## Computed distance to the site's neighbours and density of states near the Fermi level of point defects in crystals that contain cadmium

The table lists the distance to the site's neighbours and density of states near the Fermi level of 12 point defects in crystals that contain cadmium, calculated with PBEsol in VASP 6.6.1.

```
crystal	crystal structure	defect	mean distance to neighbours (Å)	DOS within 0.4 eV of the Fermi level (states/eV per atom)
MgCd4O5	C2/m	In-doped, cell of 30 atoms	2.2217	0.044
CdSnP2	R3m	Ag-doped, cell of 28 atoms	2.4142	0.194
Cd	hcp	2.78% Li	3.0402	0.289
CdPd5As	P4/mmm	5% Zn	2.8105	0.292
CdSiTeC	P3m1	Al-doped, cell of 36 atoms	1.8982	0.255
Cd3Ni	Cu3Au type	8.33% Au	2.8707	0.452
CaCdPb	P-62m	16.7% Sc	3.5554	0.308
Li2CdSiGe2	R3m	Pb-doped, cell of 24 atoms	3.0627	0.267
CdCO	I2_12_12_1	N-doped, cell of 24 atoms	1.5139	0.153
SrCd	CsCl type	Ba-doped, cell of 32 atoms	3.5023	0.716
CaCd3O4	P4/mmm	8.33% Sb	2.3329	0.055
CdSnSb2	R3m	In-doped, cell of 28 atoms	2.8095	0.226
```

Ba-doped SrCd has the highest density of states near the Fermi level in the table, 0.716 states/eV per atom, and In-doped MgCd4O5 the lowest, 0.044 states/eV per atom. Crystals with a larger distance to the site's neighbours mostly have a higher density of states near the Fermi level as well. In-doped MgCd4O5 breaks the pattern relative to N-doped CdCO. Its distance to the site's neighbours is larger (2.2217 Å against 1.5139 Å), and still its density of states near the Fermi level is lower (0.044 states/eV per atom against 0.153 states/eV per atom).